Calculated outward shift of the neighbours, maximum shift of a host atom and defect formation energy of molybdenum vacancies in crystals that contain sulfur

Below are 15 molybdenum vacancies in crystals that contain sulfur. For each one the outward shift of the neighbours, maximum shift of a host atom and defect formation energy were calculated with MACE-MPA-0+D3(BJ), using MACE 0.3.16.

```
crystal     crystal structure                                                                                          defect  mean outward shift of neighbours (Å)  max. shift of a host atom (Å)  defect formation energy (eV)
MoS2                 P6_3/mmc                                                                    Mo vacancy, cell of 23 atoms                                -0.115                           0.12                         5.687
WMoS4                   P-6m2                                                                    Mo vacancy, cell of 23 atoms                                -0.130                           0.13                         5.567
WMo3Se2S6               P-6m2                                                      Mo vacancy (site 1 of 2), cell of 35 atoms                                -0.101                           0.11                         5.270
WMo3S8                   Pmm2                                                      Mo vacancy (site 2 of 3), cell of 23 atoms                                -0.088                           0.10                         5.174
Mo2SeS3                Pmn2_1                                             Mo vacancy (next to 3 S and 3 Se), cell of 23 atoms                                -0.126                           0.21                         4.669
WMo3Se4S4                P3m1                                                      Mo vacancy (site 1 of 3), cell of 35 atoms                                -0.126                           0.14                         4.478
WMoSeS3                    Cm                                                                    Mo vacancy, cell of 35 atoms                                -0.129                           0.18                         4.437
Mo2Se3S                  P3m1                                             Mo vacancy (next to 3 S and 3 Se), cell of 23 atoms                                -0.122                           0.16                         4.436
Mo4TeSe4S3               P3m1                                                      Mo vacancy (site 2 of 4), cell of 47 atoms                                -0.122                           0.16                         4.416
Mo4Se7S                  P3m1                                                      Mo vacancy (site 4 of 4), cell of 35 atoms                                -0.125                           0.16                         4.271
WMoSe2S2                P-6m2                          Mo vacancy, −1.5% biaxial strain in the (0001) plane, cell of 23 atoms                                -0.139                           0.14                         3.791
MoSeS                   P-3m1                                                     Mo vacancy (next to 6 Se), cell of 35 atoms                                -0.165                           0.17                         3.776
W2Mo2Se7S                P3m1                                                     Mo vacancy (next to 6 Se), cell of 35 atoms                                -0.166                           0.18                         3.747
Mo2TeSeS2                P3m1                                             Mo vacancy (next to 3 S and 3 Te), cell of 23 atoms                                -0.107                           0.21                         3.013
Mo2TeSe2S                P3m1  Mo vacancy (next to 3 Se and 3 Te), +1.6% biaxial strain in the (0001) plane, cell of 23 atoms                                -0.123                           0.21                         2.788
```

The defect formation energy ranges from 2.788 eV for the Mo vacancy in Mo2TeSe2S to 5.687 eV for the Mo vacancy in MoS2. There is a trend. A larger maximum shift of a host atom tends to go with a lower defect formation energy. The trend fails for the Mo vacancy in Mo2SeS3 and the Mo vacancy in WMoSe2S2. Their maximum shift of a host atom values are 0.21 Å and 0.14 Å. Their defect formation energy values are 4.669 eV and 3.791 eV. The defect formation energy of the Mo vacancy in Mo2SeS3 is higher, although its maximum shift of a host atom is larger. Split the table in two. The 12 crystals that contain selenium have a mean defect formation energy of 4.091 eV. The rest have 5.476 eV. Each defect is neutral. Its energy assumes that atoms are exchanged with the pure elements.